### Crystals of space group R3m that contain bromine: computed band gap, formation energy and net spin moment per atom

The table lists the band gap, formation energy and net spin moment per atom of 6 crystals of space group R3m that contain bromine, which we calculate with PBEsol in VASP 6.6.1.

```
crystal  band gap (eV)  formation energy (eV/atom)  net moment per atom (μB)
NaTiBrN          0.000                       −1.11                      0.23
KTiPBr           0.000                       −0.93                      0.25
CoAgBr2          0.000                       −0.02                      0.51
MnInBr3          0.638                       −0.74                      1.00
Fe2AsBr          0.000                        0.23                      1.04
MnAgBr2          0.000                       −0.11                      1.05
```

The largest value of the formation energy belongs to Fe2AsBr (0.23 eV/atom) and the smallest to NaTiBrN (−1.11 eV/atom). In most cases a larger net spin moment per atom comes with a higher formation energy. A comparison of MnInBr3 and CoAgBr2 runs against this tendency. MnInBr3 has the larger net spin moment per atom of the two (1.00 μB against 0.51 μB), while its formation energy (−0.74 eV/atom) is lower than that of CoAgBr2 (−0.02 eV/atom).

We expect the band gaps calculated with PBEsol to be smaller than measured values in most cases.